Given below are mean nearest-neighbour distance and density of 13 crystals of three elements, as calculated with PW91 using SIESTA 5.4.2. The mean atomic mass is given by the chemical formula alone and was not calculated.

| crystal | mean nearest-neighbour distance (Å) | mean atomic mass (u) | density (g/cm³) |
|---|---|---|---|
| PbSnS2 (Pmm2) | 2.891 | 97.5 | 6.1 |
| CuAg2Sn (Pmm2) | 2.870 | 99.5 | 9.2 |
| Cd4HgTe5 (R3m) | 2.868 | 128.8 | 5.9 |
| Ge2SeS (R-3m) | 2.782 | 64.1 | 4.8 |
| SrZn2As2 (P-3m1) | 2.697 | 73.6 | 5.3 |
| Cd3SeS2 (P3m1) | 2.586 | 80.1 | 4.9 |
| LaIrSi3 (I4mm) | 2.563 | 83.1 | 7.5 |
| ZnIn2Se4 (Aem2) | 2.562 | 87.3 | 5.2 |
| Ba2HfO4 (I4/mmm) | 2.267 | 73.9 | 7.2 |
| HfMoN2 (P-6) | 2.102 | 75.6 | 10.7 |
| MnInO3 (P6_3/mmc) | 2.004 | 43.6 | 6.0 |
| TaVO4 (Cmmm) | 1.998 | 49.3 | 7.3 |
| CrIn2O6 (P-31m) | 1.933 | 42.0 | 6.0 |

PbSnS2 has the largest mean nearest-neighbour distance in the table, at 2.891 Å. CrIn2O6 has the smallest, at 1.933 Å. A tendency is seen: as the mean nearest-neighbour distance rises, the mean atomic mass mostly rises with it. The trend is not followed by Ge2SeS and ZnIn2Se4. The mean nearest-neighbour distance of Ge2SeS is larger (2.782 Å, against 2.562 Å for ZnIn2Se4), while the mean atomic mass of Ge2SeS, at 64.1 u, is lower than the 87.3 u of ZnIn2Se4.